Table of band gap and mean nearest-neighbour distance for single layers

We calculated the band gap and mean nearest-neighbour distance of 12 single layers with PBEsol, using the unnamed plane-wave code, and list them in the following table.

| crystal | band gap (eV) | mean nearest-neighbour distance (Å) |
|---|---|---|
| Ga2TeSe | 1.2 | 2.50 |
| TiPtTeSe3 | 0.0 | 2.50 |
| Ga6Te2Se3S | 1.9 | 2.44 |
| W3Te5Se | 1.3 | 2.63 |
| GaNiS2Cl2 | 0.0 | 2.29 |
| As2S3 | 1.9 | 2.26 |
| NbTeS | 0.0 | 2.56 |
| Sn2Pb2SeS3 | 1.3 | 2.63 |
| W3Te2Se4 | 1.4 | 2.57 |
| Mo2Te2SeS | 1.3 | 2.52 |
| Bi2Sb4Te5Se4 | 0.5 | 2.89 |
| GaBiS3 | 1.3 | 2.45 |

The mean nearest-neighbour distance is largest for Bi2Sb4Te5Se4, at 2.89 Å, and smallest for As2S3, at 2.26 Å. The table shows no clear relation between mean nearest-neighbour distance and band gap. NbTeS and W3Te2Se4 have nearly the same mean nearest-neighbour distance, 2.56 Å and 2.57 Å, but their band gap differs clearly, 0.0 eV against 1.4 eV.